Band gaps of crystals of three elements

Calculations with HSE06@PBE in GPAW 26.7.0 were carried out for 9 crystals of three elements, and the resulting band gaps are tabulated below. The crystal structures were relaxed with PBEsol before these calculations. The mean atomic mass is not a calculated result but follows from the formula.

| crystal | mean atomic mass (u) | band gap (eV) |
|---|---|---|
| MgMoN2 (P6_3/mmc) | 37.1 | 1.34 |
| Mg2PBr (P-6m2) | 39.9 | 1.63 |
| Rb2PbO3 (Cmcm) | 71.0 | 2.79 |
| BaCdF4 (P4/mmm) | 54.3 | 6.02 |
| AlBiO4 (I-4) | 50.0 | 3.24 |
| LaIO (P4/nmm) | 93.9 | 5.13 |
| RbLiSe2 (P6_3/mmc) | 62.6 | 1.80 |
| Ga3ClO4 (P4/mmm) | 38.6 | 1.53 |
| ZrSnO4 (Cmmm) | 45.7 | 4.04 |

The mean atomic mass mostly increases along with the band gap. ZrSnO4 does not follow this tendency. Compared with RbLiSe2, it has the larger band gap (4.04 eV against 1.80 eV), but the lower mean atomic mass (45.7 u against 62.6 u). A band gap of 6.02 eV is calculated for BaCdF4, the largest value in the table. The smallest, 1.34 eV, belongs to MgMoN2.